For 9 crystals that contain titanium, the following table gives the band gap, effective electron mass and density. All values were calculated with revPBE, using SIESTA.

| crystal | structure | band gap (eV) | electron mass (mₑ) | density (g/cm³) |
|---|---|---|---|---|
| Ba2SrTi3O9 | P4mm | 1.8 | 0.652 | 5.373 |
| TiSi3O8 | P2/m | 1.2 | 1.071 | 4.077 |
| TiCdSi2O7 | C2 | 2.8 | 2.081 | 4.158 |
| TiSiO4 | C2 | 3.6 | 2.574 | 2.150 |
| SrTiO3 | cubic perovskite | 1.8 | 0.583 | 4.897 |
| LaTi2TaO8 | I-4m2 | 2.5 | 1.095 | 5.537 |
| BaSrZrTiO6 | Pmmm | 2.2 | 0.634 | 5.470 |
| SrTiSnPbO6 | F-43m | 2.6 | 0.421 | 6.865 |
| TiO2 | P6_222 | 3.3 | 1.201 | 2.178 |

The largest effective electron mass in the table belongs to TiSiO4, at 2.574 mₑ, and the smallest to SrTiSnPbO6, at 0.421 mₑ. By and large, the density falls as the effective electron mass rises in this table, so that a larger effective electron mass usually means a lower density. Compare LaTi2TaO8 with SrTiO3. The effective electron mass of LaTi2TaO8 is 1.095 mₑ, that of SrTiO3 0.583 mₑ, and yet the density of LaTi2TaO8 (5.537 g/cm³) is higher than that of SrTiO3 (4.897 g/cm³). The 3 crystals that contain silicon have a mean effective electron mass of 1.909 mₑ, the others one of 0.764 mₑ. These calculations cannot tell us whether every crystal listed can be made in practice, and several exist only on paper.